For 11 crystals that contain potassium, the table gives the effective electron mass and volume per atom as RPBE calculations in SIESTA yield them. Unlike the other columns, the mean atomic mass needs no calculation, since the formula fixes it.

| crystal | mean atomic mass (u) | electron mass (mₑ) | volume per atom (Å³) |
|---|---|---|---|
| K2CuBiBr6 (Fm-3m) | 83.01 | 0.296 | 34.9 |
| KCaF3 (cubic perovskite) | 27.23 | 0.588 | 18.8 |
| KCdF3 (cubic perovskite) | 41.70 | 0.443 | 18.6 |
| KTaO3 (R-3) | 53.61 | 3.056 | 16.2 |
| KAsO2 (R-3m) | 36.50 | 0.357 | 15.5 |
| KZnF3 (cubic perovskite) | 32.29 | 0.449 | 14.9 |
| KHf2BiO6 (Pmm2) | 70.11 | 1.299 | 14.8 |
| KLaHf2O6 (Amm2) | 63.10 | 0.863 | 14.5 |
| KYHf2O6 (Amm2) | 58.10 | 1.237 | 14.4 |
| K2TaNbO6 (R3m) | 44.80 | 0.790 | 13.6 |
| KNaNbSbO6 (F-43m) | 37.27 | 0.327 | 13.2 |

KNaNbSbO6 has the smallest volume per atom of the set and K2CuBiBr6 the largest, with 13.2 Å³ and 34.9 Å³. We find no clear connection between the volume per atom and the effective electron mass among these crystals.